# Calculated density and volume per atom for crystals of space group R3m

Using VASP 6.6.1 with LDA, density and volume per atom were calculated for 17 crystals of space group R3m. The table gives the results. Mean atomic masses come from the formulas, not from the calculations.

```json
[
  {"crystal": "Fe3Co3Si2", "mean atomic mass (u)": 50, "density (g/cm³)": 8.05, "volume per atom (Å³)": 10.3},
  {"crystal": "Si4SnC5", "mean atomic mass (u)": 29, "density (g/cm³)": 4.30, "volume per atom (Å³)": 11.2},
  {"crystal": "Fe4CoNiPd2", "mean atomic mass (u)": 69, "density (g/cm³)": 9.72, "volume per atom (Å³)": 11.8},
  {"crystal": "Ti3Co7Mo3", "mean atomic mass (u)": 65, "density (g/cm³)": 9.01, "volume per atom (Å³)": 12.0},
  {"crystal": "Li5InTl", "mean atomic mass (u)": 51, "density (g/cm³)": 4.97, "volume per atom (Å³)": 16.9},
  {"crystal": "In5AsN4", "mean atomic mass (u)": 71, "density (g/cm³)": 6.85, "volume per atom (Å³)": 17.1},
  {"crystal": "NbSbC2", "mean atomic mass (u)": 60, "density (g/cm³)": 5.48, "volume per atom (Å³)": 18.1},
  {"crystal": "ZrTiSi", "mean atomic mass (u)": 56, "density (g/cm³)": 4.99, "volume per atom (Å³)": 18.5},
  {"crystal": "Y2Ni2SiTe", "mean atomic mass (u)": 75, "density (g/cm³)": 6.63, "volume per atom (Å³)": 18.8},
  {"crystal": "AlInSbN", "mean atomic mass (u)": 69, "density (g/cm³)": 5.52, "volume per atom (Å³)": 20.9},
  {"crystal": "Si3Ge4Sn", "mean atomic mass (u)": 62, "density (g/cm³)": 4.56, "volume per atom (Å³)": 22.5},
  {"crystal": "Al5Sb2As2P", "mean atomic mass (u)": 56, "density (g/cm³)": 3.81, "volume per atom (Å³)": 24.4},
  {"crystal": "CsRbIn2Br3F3", "mean atomic mass (u)": 74, "density (g/cm³)": 4.84, "volume per atom (Å³)": 25.6},
  {"crystal": "ZnCdTeSe", "mean atomic mass (u)": 96, "density (g/cm³)": 5.84, "volume per atom (Å³)": 27.3},
  {"crystal": "Sb3AsSe3", "mean atomic mass (u)": 97, "density (g/cm³)": 5.78, "volume per atom (Å³)": 27.8},
  {"crystal": "AgBiSe2", "mean atomic mass (u)": 119, "density (g/cm³)": 6.85, "volume per atom (Å³)": 28.8},
  {"crystal": "BiSb3Te6", "mean atomic mass (u)": 134, "density (g/cm³)": 7.09, "volume per atom (Å³)": 31.4}
]
```

- In general, mean atomic mass and volume per atom go up together here, with a few departures.
- Compare In5AsN4 with Al5Sb2As2P. The mean atomic mass of In5AsN4 is 71 u, that of Al5Sb2As2P 56 u, and yet the volume per atom of In5AsN4 (17.1 Å³) is smaller than that of Al5Sb2As2P (24.4 Å³).
- The volume per atom ranges from 10.3 Å³ for Fe3Co3Si2 to 31.4 Å³ for BiSb3Te6.
- Averaged over the 3 crystals that contain cobalt, the volume per atom is 11.4 Å³, against 22.1 Å³ for the rest.